**Crystals that contain chromium: calculated maximum zone-centre phonon frequency without LO shift, shear modulus and volume per atom**

The maximum zone-centre phonon frequency without LO shift, shear modulus and volume per atom of 15 crystals that contain chromium are listed below. They were computed with UPET 0.3.1, using PET-OMat-S.

| crystal | max. phonon at Γ, no LO shift (cm⁻¹) | shear modulus (GPa) | volume per atom (Å³) |
|---|---|---|---|
| CrNiB8 (C2/m) | 894.72 | 154.75 | 7.55 |
| CrMoB8 (C2/m) | 865.36 | 229.17 | 8.02 |
| Cr3GeO8 (Pmmm) | 744.09 | 81.70 | 9.92 |
| ZrCr3CN3 (P3m1) | 730.91 | 151.53 | 9.34 |
| Ta3V2CrC6 (C2/m) | 680.03 | 175.10 | 10.16 |
| Ti3Cr3Al2C4 (P3m1) | 660.29 | 107.87 | 11.55 |
| Ta2CrC2 (R-3m) | 639.34 | 126.97 | 11.89 |
| Cr4AlSnC2 (P-6m2) | 636.15 | 67.85 | 12.03 |
| CrRuN2 (P3m1) | 602.86 | 33.43 | 11.04 |
| Sr2CrAuO4 (P4/mmm) | 574.73 | 46.16 | 15.07 |
| Nb2CrWN2 (P4mm) | 548.13 | 139.92 | 12.05 |
| ThCr2Si2 (I4/mmm) | 373.38 | 60.90 | 17.20 |
| CrAl8Mo (C2/m) | 367.06 | 57.87 | 15.03 |
| ZrTiCr2Fe2 (Amm2) | 346.43 | 55.24 | 13.68 |
| CrAlInCu (P4mm) | 288.14 | 48.12 | 15.40 |

- The volume per atom ranges from 7.55 Å³ for CrNiB8 to 17.20 Å³ for ThCr2Si2.
- As a tendency, the maximum zone-centre phonon frequency without LO shift is lower in crystals whose volume per atom is larger. This does not hold for every pair.
- Compare Ta2CrC2 with CrRuN2. The volume per atom is larger for Ta2CrC2 (11.89 Å³) than for CrRuN2 (11.04 Å³). Still, the maximum zone-centre phonon frequency without LO shift of Ta2CrC2 is higher, at 639.34 cm⁻¹ against 602.86 cm⁻¹.